# Density of states near the Fermi level, maximum shift of a host atom, outward shift of the neighbours and defect formation energy of point defects in crystals that contain titanium

For this exercise we take 8 point defects in crystals that contain titanium and tabulate their density of states near the Fermi level, maximum shift of a host atom, outward shift of the neighbours and defect formation energy, values that were calculated with PBE using Quantum ESPRESSO.

| crystal | crystal structure | defect | DOS within 0.4 eV of the Fermi level (states/eV per atom) | max. shift of a host atom (Å) | mean outward shift of neighbours (Å) | defect formation energy (eV) |
|---|---|---|---|---|---|---|
| TiAl4Cu | I-4m2 | Cu vacancy, cell of 23 atoms | 0.44 | 0.083 | −0.015 | 1.032 |
| TiAu | P4/nmm | Ti-on-Au antisite, cell of 32 atoms | 0.79 | 0.073 | −0.011 | 2.184 |
| Ti2CN | R-3m | N-on-C antisite, cell of 28 atoms | 0.34 | 0.013 | 0.009 | −1.679 |
| TiTaAl6 | P4/mmm | Al-on-Ta antisite, cell of 32 atoms | 0.32 | 0.055 | 0.028 | 1.904 |
| ZrTiN2 | Pmmn | N vacancy (next to 2 Ti and 4 Zr), cell of 31 atoms | 0.41 | 0.099 | 0.057 | 2.945 |
| Hf2Ti2CN3 | Pmm2 | Hf vacancy (site 1 of 2), cell of 31 atoms | 0.31 | 0.155 | 0.060 | 4.428 |
| Ti2NbN3 | Immm | N vacancy (site 1 of 2), cell of 29 atoms | 0.44 | 0.086 | 0.066 | 2.101 |
| Sr2TiRuO6 | P4/mmm | O vacancy (next to 2 Ti), cell of 29 atoms | 0.32 | 0.331 | 0.093 | 3.486 |

As a rule, though not without exceptions, a higher defect formation energy goes together with a larger maximum shift of a host atom in this table. The Ti-on-Au antisite in TiAu and the Cu vacancy in TiAl4Cu go against this tendency. The Ti-on-Au antisite in TiAu has the higher defect formation energy (2.184 eV against 1.032 eV), yet its maximum shift of a host atom is smaller: 0.073 Å against 0.083 Å. The defect formation energy ranges from −1.679 eV for the N-on-C antisite in Ti2CN up to 4.428 eV for the Hf vacancy in Hf2Ti2CN3.

We treat the defects as neutral and take their energies for atoms exchanged with the pure elements.